We collect here the elastic constant C12 and lattice parameter a of 12 crystals with the half-Heusler structure. Each value was computed with LDA using Quantum ESPRESSO.

```
crystal  C12 (GPa)  a (Å)
CaMgGe       20.02   6.61
BaHF         37.49   6.10
ZrPtGe      135.14   6.09
AlAgGe       83.46   6.05
ZrPdGe      125.03   6.05
LiAlSi       36.79   5.84
TiPdGe      138.14   5.83
RuWSi       211.12   5.74
RuMoSi      198.25   5.72
ScNiAs       90.70   5.70
PtIrSi      156.74   5.59
PtRhSi      144.76   5.56
```

- In most cases, a larger lattice parameter a goes with a lower elastic constant C12.
- A counterexample is found in ZrPtGe and LiAlSi. With 6.09 Å against 5.84 Å, ZrPtGe has the larger lattice parameter a. With 135.14 GPa against 36.79 GPa, its elastic constant C12 is still higher than that of LiAlSi.
- The lattice parameter a is almost identical for LiAlSi (5.84 Å) and TiPdGe (5.83 Å). The elastic constant C12, by contrast, is 36.79 GPa for LiAlSi and 138.14 GPa for TiPdGe.